Each row of the table is one of 9 crystals of space group R-3m that contain oxygen. The columns give band gap and static permittivity, calculated with LDA and the program VASP.

```
crystal     band gap (eV)  static relative permittivity
NaAlO2               5.23                           7.8
Sr3P2O8              5.73                          18.5
K2CdSe2O6            3.98                           9.1
KLaO2                3.58                          16.8
SrMgO2               3.43                          15.5
MgZnO2               2.84                          15.0
Cs2CdSe2O6           3.89                           8.1
NaLaO2               4.06                          18.7
RbLaO2               3.17                          17.8
```

Sorting by the band gap does not put the static permittivity in any clear order. The two quantities appear unrelated here. Of all the crystals, Sr3P2O8 has the largest band gap, with 5.73 eV. At the other end stands MgZnO2, with 2.84 eV.